Films that contain phosphorus and their surface energy and band gap

This table gives surface energy and band gap for 14 films that contain phosphorus. The values are not measured. They were calculated with PBEsol, using GPAW.

```
crystal,crystal structure,film,surface energy (J/m²),band gap (eV)
CaAgP(10-10),P-62m,12.0 Å,1.11,0.00
BaNiAgP2(100),I-4m2,8.2 Å,0.67,0.00
CeRh2P2(100),P4/nmm,8.2 Å,1.41,0.00
TaP(11-20),WC type,16.4 Å,2.87,0.00
TaNbP4(010),Cm,9.7 Å,2.13,0.00
TaAsP(100),C2/m,15.9 Å,1.83,0.00
In3As2P(100),I-4m2,6.4 Å,0.64,0.36
Al6SbAsP4(010),Cm,11.9 Å,0.98,0.56
Al5InAs3P3(010),Cm,12.0 Å,0.85,0.99
Sb4AsPS4(010),Cm,3.9 Å,0.34,1.28
Al3Sb2P(100),Imm2,4.2 Å,0.58,1.59
Cd2PI(11-20),P3m1,4.3 Å,0.22,2.28
Na3PS4(001),I-43m,17.3 Å,0.31,2.30
AlPO4(001),P2_1,13.4 Å,0.84,4.69
```

- TaP(11-20) has the highest surface energy, 2.87 J/m². Cd2PI(11-20) has the lowest, 0.22 J/m².
- In general, the band gap is smaller where the surface energy is higher, although there are exceptions.
- The tendency does not hold for AlPO4(001) and Sb4AsPS4(010). For AlPO4(001), the surface energy is 0.84 J/m² and the band gap is 4.69 eV. For Sb4AsPS4(010), they are 0.34 J/m² and 1.28 eV. So AlPO4(001) has the higher surface energy but the larger band gap.